# Volume per atom, density of states near the Fermi level and formation energy of crystals of four elements

I run PBEsol calculations in VASP for 9 crystals of four elements, and the table shows the resulting volume per atom, density of states near the Fermi level and formation energy. These calculations do not show whether all of these crystals can be made, and some of them exist only on paper.

| crystal | structure | volume per atom (Å³) | DOS within 0.2 eV of the Fermi level (states/eV per atom) | formation energy (eV/atom) |
|---|---|---|---|---|
| Ti2MoCN2 | P3m1 | 9.646 | 0.5 | -1.214 |
| Mn6NiIrN2 | P4/mmm | 10.065 | 1.2 | -0.241 |
| SrGe2PbO6 | P4/mmm | 11.198 | 0.0 | -1.903 |
| Sc4TiPN4 | Cm | 12.123 | 0.2 | -1.806 |
| TaNbMoSi6 | P2 | 13.983 | 0.3 | -0.595 |
| ZrTaWSi6 | P2 | 14.531 | 0.3 | -0.535 |
| ZrHfV2Si4 | Pmm2 | 15.326 | 0.5 | -0.505 |
| Sr2CuCl2O2 | I4/mmm | 17.210 | 0.1 | -2.177 |
| CaLaNi2S6 | Fm-3m | 17.916 | 0.7 | -0.924 |

I see a tendency for the density of states near the Fermi level to be higher in crystals whose formation energy is higher. Compare TaNbMoSi6 with Ti2MoCN2. The formation energy is -0.595 eV/atom for TaNbMoSi6 and -1.214 eV/atom for Ti2MoCN2. The density of states near the Fermi level is 0.3 states/eV per atom and 0.5 states/eV per atom. So TaNbMoSi6 has the higher formation energy and yet the lower density of states near the Fermi level. Averaged over the crystals that contain nitrogen, 3 in all, the density of states near the Fermi level is 0.6 states/eV per atom. For the rest it is 0.3 states/eV per atom. Of all the crystals here, Mn6NiIrN2 comes out with the highest density of states near the Fermi level (1.2 states/eV per atom), while SrGe2PbO6 has the lowest (0.0 states/eV per atom).